### Calculated lattice parameter b and lattice parameter a for crystals of space group Cmcm that contain nitrogen

We use SevenNet 0.13.0 with SevenNet-0 to calculate the lattice parameter b and lattice parameter a of 7 crystals of space group Cmcm that contain nitrogen. The table shows the results.

| crystal | b (Å) | a (Å) |
|---|---|---|
| LaCN2F | 8.8059 | 3.889 |
| NdCN2F | 8.9848 | 3.755 |
| GdCN2F | 9.2836 | 3.616 |
| ScCN2F | 9.4411 | 3.179 |
| Nb3N5 | 10.4351 | 3.902 |
| Zr3N2O3 | 10.7744 | 4.088 |
| Zr3AlN | 11.5877 | 3.339 |

For this set of crystals, knowing the lattice parameter a tells us little about the lattice parameter b. The lattice parameter a ranges from 3.179 Å for ScCN2F up to 4.088 Å for Zr3N2O3.

Whether all of these crystals can be made is a question these calculations do not answer, and some of them exist only on paper.